Surface energy and mean nearest-neighbour distance of films that contain ruthenium, calculated values

The table below gives the surface energy and mean nearest-neighbour distance of 13 films that contain ruthenium, as calculated with SevenNet-l3i5 in SevenNet 0.13.0.

| crystal | crystal structure | film | surface energy (J/m²) | mean nearest-neighbour distance (Å) |
|---|---|---|---|---|
| NbAlRu2(110) | Heusler | 4.4 Å | 2.396 | 2.54 |
| TiCuRu2(110) | P4/mmm | 6.5 Å | 2.309 | 2.56 |
| Al3NiRu(100) | I4mm | 10.7 Å | 2.052 | 2.47 |
| Co2Ru(0001) | CdI2 type | 12.5 Å | 3.718 | 2.55 |
| GdPdRuSi2(100) | I-4m2 | 8.2 Å | 1.403 | 2.50 |
| CoRuSi2Sb2(11-20) | R3m | 4.2 Å | 0.742 | 2.36 |
| Al4CoRu(11-20) | R-3m | 6.1 Å | 1.285 | 2.41 |
| CoNiRuGe6(110) | Imm2 | 13.1 Å | 0.746 | 2.42 |
| Ta2RuRe(110) | Heusler | 6.8 Å | 2.193 | 2.67 |
| RuWO4(100) | Cmmm | 10.2 Å | 1.248 | 1.96 |
| NiRu(101) | P4/mmm | 17.0 Å | 1.884 | 2.56 |
| Al4Co3Ni2Ru3(100) | P2/m | 18.2 Å | 2.085 | 2.46 |
| CoNiRu2(110) | Pmmm | 4.2 Å | 1.981 | 2.51 |

The surface energy generally increases with the mean nearest-neighbour distance. Where the mean nearest-neighbour distance is larger, the surface energy is for the most part higher too. The tendency does not hold for Ta2RuRe(110) and Co2Ru(0001). With a mean nearest-neighbour distance of 2.67 Å, Ta2RuRe(110) lies above Co2Ru(0001) at 2.55 Å, yet the surface energy of Ta2RuRe(110) is lower, with 2.193 J/m² against 3.718 J/m². TiCuRu2(110) and Co2Ru(0001) have nearly the same mean nearest-neighbour distance (2.56 Å and 2.55 Å) but clearly different values of surface energy (2.309 J/m² and 3.718 J/m²). Of the crystals in the table, Co2Ru(0001) has the highest surface energy, at 3.718 J/m², and CoRuSi2Sb2(11-20) the lowest, at 0.742 J/m².